### Data set of transverse speed of sound and Poisson's ratio for crystals of space group Imm2

For 20 crystals of space group Imm2, the table reports the transverse speed of sound and Poisson's ratio. These are calculated values: UPET 0.3.1 was used with PET-MAD-S 1.6 throughout. The mean atomic mass needs no calculation. It is given by the formula of each crystal.

\begin{tabular}{lrrr}
\hline
crystal & mean atomic mass (u) & transverse speed of sound (km/s) & Poisson's ratio \\
\hline
Si5Ge2C3 & 32.17 & 5.0 & 0.22 \\
Ge2SnC3 & 50.00 & 4.5 & 0.19 \\
B3SbAs2 & 50.67 & 4.4 & 0.17 \\
MgBe4Se4S & 40.83 & 3.4 & 0.25 \\
Nb2GeSe & 84.35 & 3.3 & 0.26 \\
GeSn5C4 & 71.42 & 3.1 & 0.25 \\
Al2Ga3Sb2As3 & 73.14 & 2.7 & 0.25 \\
Ge9Sn & 77.24 & 2.5 & 0.25 \\
SiGe3Sn2 & 80.57 & 2.5 & 0.26 \\
Ge4Sn & 81.85 & 2.4 & 0.26 \\
ScHfV2W2 & 115.50 & 2.4 & 0.32 \\
Al3In2Sb5 & 91.94 & 2.2 & 0.28 \\
SrCaBi & 112.23 & 2.1 & 0.19 \\
In5Sb2As3 & 104.24 & 2.0 & 0.30 \\
Cu2GeTe3 & 97.09 & 1.9 & 0.31 \\
GaInTlSb3 & 125.70 & 1.8 & 0.29 \\
ZnHg2S3 & 93.79 & 1.7 & 0.36 \\
GeSn5Pb4 & 149.50 & 1.6 & 0.31 \\
Cd4HgTe4S & 119.27 & 1.5 & 0.35 \\
RbSrBi & 127.36 & 1.4 & 0.27 \\
\hline
\end{tabular}

Of all crystals in the table, ZnHg2S3 has the highest Poisson's ratio (0.36) and B3SbAs2 the lowest (0.17). Looking at the transverse speed of sound and the Poisson's ratio side by side, one tends to fall as the other rises. Compare Nb2GeSe with SrCaBi. Although Nb2GeSe has the higher transverse speed of sound (3.3 km/s, against 2.1 km/s for SrCaBi), its Poisson's ratio of 0.26 is higher than the 0.19 of SrCaBi.